Listed below are the effective hole mass and bulk modulus of 6 crystals with the zinc-blende structure. None of the values is taken from experiment: each was calculated with PBE+D3(BJ), with CP2K used for the runs.

| crystal | hole mass (mₑ) | bulk modulus (GPa) |
|---|---|---|
| InP | 0.11 | 65 |
| CdTe | 0.15 | 40 |
| AlSb | 0.18 | 53 |
| BAs | 0.23 | 136 |
| AlAs | 0.24 | 72 |
| AlP | 0.35 | 87 |

Crystals with a larger effective hole mass are generally found to have a higher bulk modulus as well, although the trend is not followed in every case. Exceptions do occur. For CdTe, an effective hole mass of 0.15 mₑ is found together with a bulk modulus of 40 GPa, and for InP, an effective hole mass of 0.11 mₑ together with a bulk modulus of 65 GPa. Thus CdTe has the larger effective hole mass, but its bulk modulus is lower.

If one element is taken down its group as in AlP 87 GPa, AlAs 72 GPa, AlSb 53 GPa, each step is accompanied by a fall in bulk modulus. The bulk modulus ranges from 40 GPa for CdTe to 136 GPa for BAs.